We take 11 films that contain selenium and compare their surface energy and mean nearest-neighbour distance, calculated with PET-OMAD-S using UPET.

```
crystal          crystal structure    film  surface energy (J/m²)  mean nearest-neighbour distance (Å)
SnSe(110)                rock salt  14.7 Å                  0.422                                2.872
Mg2GeSe3(11-20)              P-3m1   3.9 Å                  0.354                                2.516
GeSb2Se4(11-20)               R-3m   7.6 Å                  0.072                                2.501
TiSe(001)                     Pnma   9.4 Å                  1.026                                2.477
GaAuTeSe(11-20)                R3m   6.4 Å                  0.151                                2.463
RuTeSe(100)                 Pmn2_1   7.9 Å                  1.162                                2.423
HfFeSe(110)           half-Heusler   6.1 Å                  1.339                                2.413
CuSe2(010)                    Pnnm  15.3 Å                  0.229                                2.409
Zn3Se2S(11-20)                P3m1   8.0 Å                  0.403                                2.332
Zn2SeS(11-20)                  R3m   3.9 Å                  0.355                                2.278
GaCuSeS(010)                    Cc  11.7 Å                  0.412                                2.277
```

Plot surface energy against mean nearest-neighbour distance for this set and you get a scatter without an obvious trend. The largest mean nearest-neighbour distance belongs to SnSe(110), at 2.872 Å, and the smallest mean nearest-neighbour distance to GaCuSeS(010), at 2.277 Å. HfFeSe(110) and CuSe2(010) match in mean nearest-neighbour distance, 2.413 Å to 2.409 Å, yet differ clearly in surface energy, 1.339 J/m² to 0.229 J/m².